For this table we calculated the maximum atomic spin moments of 12 crystals of space group P-6m2, using PBE as implemented in VASP 6.6.1. The structures used here were relaxed beforehand with PBEsol. The mean atomic mass is not a calculated result. It follows directly from the formula.

| crystal | max. spin moment of an atom (μB) | mean atomic mass (u) |
|---|---|---|
| Co3Ir | 1.666 | 92.25 |
| Co3NiCu3Ag | 1.635 | 66.75 |
| FeCo7 | 2.397 | 58.55 |
| Co3NiCu3Hg | 1.541 | 78.34 |
| InCo3NiCu3 | 1.452 | 67.62 |
| Fe2SiGe | 1.217 | 53.10 |
| Co2AuSn | 1.245 | 108.39 |
| Sc2CoSiN4 | 1.035 | 29.12 |
| Co3Pd | 1.740 | 70.80 |
| Y2AlCoO6 | 1.598 | 35.97 |
| ScCrInC | 1.500 | 55.95 |
| Mn2SeS | 3.726 | 55.23 |

Of all entries, Sc2CoSiN4 has the smallest maximum atomic spin moment and Mn2SeS the largest, at 1.035 μB and 3.726 μB respectively. For these crystals, mean atomic mass and maximum atomic spin moment vary largely independently of each other. For ScCrInC and Mn2SeS the mean atomic mass is almost the same (55.95 u versus 55.23 u), yet the maximum atomic spin moment of ScCrInC is 1.500 μB and that of Mn2SeS is 3.726 μB.